**Density of states near the Fermi level, formation energy and maximum atomic spin moment in a set of crystals of space group Amm2**

The table below lists the density of states near the Fermi level, formation energy and maximum atomic spin moment of 7 crystals of space group Amm2, all of which were calculated with PBEsol in GPAW.

```json
[
  {"crystal": "Mn2Fe5Ni", "DOS within 0.2 eV of the Fermi level (states/eV per atom)": 1.593, "formation energy (eV/atom)": 0.111, "max. spin moment of an atom (μB)": 2.105},
  {"crystal": "FeCoNi", "DOS within 0.2 eV of the Fermi level (states/eV per atom)": 0.938, "formation energy (eV/atom)": 0.033, "max. spin moment of an atom (μB)": 2.367},
  {"crystal": "FeCo", "DOS within 0.2 eV of the Fermi level (states/eV per atom)": 0.923, "formation energy (eV/atom)": 0.012, "max. spin moment of an atom (μB)": 2.624},
  {"crystal": "Fe5Co2NiPd2", "DOS within 0.2 eV of the Fermi level (states/eV per atom)": 0.830, "formation energy (eV/atom)": 0.042, "max. spin moment of an atom (μB)": 2.761},
  {"crystal": "Fe6CoPd", "DOS within 0.2 eV of the Fermi level (states/eV per atom)": 0.777, "formation energy (eV/atom)": 0.052, "max. spin moment of an atom (μB)": 2.716},
  {"crystal": "Fe6CoPt", "DOS within 0.2 eV of the Fermi level (states/eV per atom)": 0.646, "formation energy (eV/atom)": -0.018, "max. spin moment of an atom (μB)": 2.708},
  {"crystal": "ZrCo2SnH6", "DOS within 0.2 eV of the Fermi level (states/eV per atom)": 0.488, "formation energy (eV/atom)": -0.143, "max. spin moment of an atom (μB)": 0.350}
]
```

The formation energy ranges from -0.143 eV/atom for ZrCo2SnH6, which has the lowest formation energy, up to 0.111 eV/atom for Mn2Fe5Ni, which has the highest formation energy. There is a tendency in the table for a higher density of states near the Fermi level to go together with a higher formation energy, even if not every crystal fits it. An example that breaks the trend is FeCoNi, whose density of states near the Fermi level of 0.938 states/eV per atom is higher than the 0.777 states/eV per atom of Fe6CoPd, but whose formation energy of 0.033 eV/atom is lower than the 0.052 eV/atom of Fe6CoPd.